Using PBE in FLEUR, we obtained the densities of states near the Fermi level of 13 crystals that contain niobium. The table shows them. The structures come from an earlier relaxation with PBEsol. The mean atomic mass is not a calculated result. It follows from the formula.

```
crystal	structure	mean atomic mass (u)	DOS within 0.2 eV of the Fermi level (states/eV per atom)
TaNbCN	Pmm2	74.97	0.507
TaNb3P4	C2/m	72.95	0.705
Nb2WCN2	P-6m2	68.28	0.265
NbNi3	Pmmn	67.25	0.647
NbP	rock salt	61.94	0.721
NbInS4	R-3m	55.99	0.472
NbN	wurtzite	53.46	0.292
Ti2NbAl3	P-3m1	44.93	0.639
TiNbS4	R-3m	44.84	0.597
TiNbN2	I4_1/amd	42.20	0.456
ZrNbO4	P4/mmm	41.35	0.726
TiNbC2	I4_1/amd	41.20	0.286
Ti2NbAl5	Pmm2	40.44	0.481
```

The density of states near the Fermi level ranges from 0.265 states/eV per atom for Nb2WCN2 to 0.726 states/eV per atom for ZrNbO4. Mean atomic mass and density of states near the Fermi level vary without a clear pattern across the table. For the 3 crystals that contain carbon, the density of states near the Fermi level averages 0.353 states/eV per atom. The remaining crystals average 0.574 states/eV per atom.